## Table of maximum zone-centre phonon frequency without LO shift, volume per atom and formation energy for crystals of space group P-6m2

The following entries cover 11 crystals of space group P-6m2. Their maximum zone-centre phonon frequency without LO shift, volume per atom and formation energy are calculated values, obtained with PET-OMat-S in UPET. Mean atomic masses are derived from the formulae, not from the calculations.

| crystal | mean atomic mass (u) | max. phonon at Γ, no LO shift (cm⁻¹) | volume per atom (Å³) | formation energy (eV/atom) |
|---|---|---|---|---|
| CoNi2Cu | 60.0 | 292 | 11.028 | 0.02 |
| TaRuN2 | 77.5 | 577 | 10.678 | −0.15 |
| BeSiN2 | 16.3 | 1015 | 9.722 | −0.17 |
| MgSnN2 | 42.8 | 553 | 13.328 | −0.24 |
| ZrCo6Pt4Si2 | 98.6 | 317 | 13.522 | −0.27 |
| SrAlSi | 47.6 | 425 | 24.923 | −0.39 |
| Li6AsN | 16.3 | 587 | 12.544 | −0.44 |
| Sc2BeP2Se | 40.0 | 906 | 22.427 | −0.91 |
| Mg2PCl | 28.8 | 322 | 22.946 | −1.00 |
| Rb4CuSbBr3 | 85.2 | 363 | 47.629 | −1.11 |
| BaLa3Sb3S | 118.9 | 251 | 40.011 | −1.24 |

A higher mean atomic mass generally goes with a lower maximum zone-centre phonon frequency without LO shift in this table, with some exceptions. One exception is TaRuN2: its mean atomic mass of 77.5 u is higher than the 28.8 u of Mg2PCl, but its maximum zone-centre phonon frequency without LO shift, 577 cm⁻¹, is higher than that of Mg2PCl, 322 cm⁻¹. Averaged over the 4 crystals that contain nitrogen, the maximum zone-centre phonon frequency without LO shift is 683 cm⁻¹. The remaining crystals average 411 cm⁻¹. At one end of the range stands BeSiN2, with a maximum zone-centre phonon frequency without LO shift of 1015 cm⁻¹. At the other stands BaLa3Sb3S, with 251 cm⁻¹.